**A table of films with (100) faces with their ionisation energy, minimum direct gap and electron affinity**

Calculations with r2SCAN+rVV10 in VASP 6.6.1 supply the ionisation energy, minimum direct gap and electron affinity of 9 films with (100) faces, and these values make up the table below. Before these calculations, the structures were relaxed with a different method, r2SCAN.

| crystal | crystal structure | film | ionisation energy (eV) | minimum direct gap (eV) | electron affinity (eV) |
|---|---|---|---|---|---|
| Al2O3(100) | C2/m | 22.9 Å | 7.094 | 5.4 | 1.933 |
| SiO2(100) | I4_1/amd | 7.0 Å | 7.463 | 5.4 | 2.255 |
| Cd2TeSe(100) | Pmn2_1 | 6.7 Å | 5.701 | 1.8 | 3.860 |
| Ga2AsN(100) | Pmn2_1 | 7.1 Å | 5.500 | 1.7 | 3.953 |
| ThSeO(100) | P4/nmm | 4.0 Å | 6.333 | 3.4 | 3.130 |
| SnPb2Se3(100) | Immm | 4.3 Å | 4.917 | 1.8 | 3.296 |
| TlS(100) | I4/mcm | 11.5 Å | 5.913 | 1.5 | 4.603 |
| AlInAsP(100) | Pmn2_1 | 10.2 Å | 5.608 | 1.4 | 4.208 |
| ZrO2(100) | P4_2/nmc | 9.0 Å | 5.378 | 3.5 | 1.906 |

The minimum direct gap and the electron affinity tend to move in opposite directions: where the minimum direct gap is larger, the electron affinity is mostly smaller. Consider, as a counterexample, SiO2(100) and ZrO2(100). The minimum direct gap is 5.4 eV for SiO2(100) and 3.5 eV for ZrO2(100), whereas the electron affinity is 2.255 eV and 1.906 eV, so the electron affinity of SiO2(100) is larger despite its larger minimum direct gap. The mean electron affinity is 2.306 eV among the 4 crystals that contain oxygen and 3.984 eV among the rest.